Values of band gaps were computed with r2SCAN in VASP 6.6.1 for 7 crystals of space group R-3m. They are listed below. The geometries were taken from earlier relaxations with HSE06+D3. The mean atomic mass given in the table is obtained from the formula, not from the calculations.

```json
[
  {"crystal": "Bi2Te2S", "mean atomic mass (u)": 141, "band gap (eV)": 0.6},
  {"crystal": "Bi2Se2S", "mean atomic mass (u)": 122, "band gap (eV)": 0.7},
  {"crystal": "Bi2Te2Se", "mean atomic mass (u)": 150, "band gap (eV)": 0.5},
  {"crystal": "P", "mean atomic mass (u)": 31, "band gap (eV)": 3.2},
  {"crystal": "Bi2Te3", "mean atomic mass (u)": 160, "band gap (eV)": 0.7},
  {"crystal": "Bi2TeSe2", "mean atomic mass (u)": 141, "band gap (eV)": 1.1},
  {"crystal": "SnS2", "mean atomic mass (u)": 61, "band gap (eV)": 1.6}
]
```

There is a tendency for the band gap to be smaller in crystals whose mean atomic mass is higher. Bi2Te3 has a higher mean atomic mass than Bi2Te2S (160 u against 141 u), but its band gap is larger (0.7 eV against 0.6 eV). Averaged over the 4 crystals that contain tellurium, the band gap is 0.7 eV, compared with 1.8 eV for the remaining crystals.